Calculated with PBEsol in VASP 6.6.1, the outward shift of the neighbours, defect formation energy and maximum shift of a host atom of 9 point defects in crystals that contain arsenic are collected in the table below.

```
crystal,crystal structure,defect,mean outward shift of neighbours (Å),defect formation energy (eV),max. shift of a host atom (Å)
Al2In3AsP4,Cm,"P vacancy (site 2 of 4), cell of 29 atoms",-0.285,2.730,0.57
BaNaCeAsO6,F-43m,"Ce-on-Ba antisite, cell of 40 atoms",-0.113,-0.185,0.44
GaIn2SbAs2,P3m1,"As vacancy (next to 1 Ga and 3 In), cell of 23 atoms",-0.302,2.172,0.44
Mg3As2,P4_2/nmc,"As vacancy (site 1 of 3), cell of 39 atoms",-0.082,2.029,0.26
AlGaAsP,Pmm2,"As-on-Al antisite (site 3 of 3), cell of 24 atoms",0.117,2.475,0.13
AlGa2As2P,Pm,"P-on-Al antisite (next to 1 As and 3 P), cell of 24 atoms",-0.013,2.616,0.12
AlGaIn2As4,R3m,"Al-on-As antisite (next to 1 Ga and 3 In), cell of 32 atoms",0.028,2.017,0.09
Al4As3P,R3m,"P-on-As antisite (site 1 of 3), cell of 32 atoms",-0.055,-0.258,0.07
K2Be2AsP,P-6m2,"Be-on-As antisite, cell of 24 atoms",0.015,4.739,0.02
```

Of all entries, the As-on-Al antisite in AlGaAsP has the largest outward shift of the neighbours, at 0.117 Å, and the As vacancy in GaIn2SbAs2 the smallest, at -0.302 Å. As a rule, a larger outward shift of the neighbours goes with a smaller maximum shift of a host atom in this table, though not in every case. Compared with the P-on-As antisite in Al4As3P, the As-on-Al antisite in AlGaAsP has the larger outward shift of the neighbours (0.117 Å against -0.055 Å), yet its maximum shift of a host atom, at 0.13 Å against 0.07 Å, is larger.